Using UPET 0.3.1, the volume per atom, density and formation energy of the 7 crystals of space group R3m that contain tin collected in this table were computed with PET-MAD-S 1.6. No calculation is involved in the mean atomic mass, which follows from the composition given by the formula.

| crystal | mean atomic mass (u) | volume per atom (Å³) | density (g/cm³) | formation energy (eV/atom) |
|---|---|---|---|---|
| TiSn3TeS7 | 63.00 | 24.1 | 4.33 | -0.70 |
| SiGeSn3 | 91.37 | 29.6 | 5.13 | 0.09 |
| Al4SnC2 | 35.81 | 15.2 | 3.92 | 0.05 |
| MgSnSb2 | 96.63 | 34.8 | 4.61 | -0.17 |
| Si6GeSn | 44.98 | 22.1 | 3.38 | 0.07 |
| Sn2C3 | 54.69 | 14.4 | 6.32 | 1.35 |
| CdSnS2 | 73.81 | 29.3 | 4.18 | -0.49 |

Crystals with a higher mean atomic mass tend to have a larger volume per atom as well. Compared with Al4SnC2, Sn2C3 has a higher mean atomic mass (54.69 u vs. 35.81 u) and still a smaller volume per atom (14.4 Å³ vs. 15.2 Å³), contrary to the trend.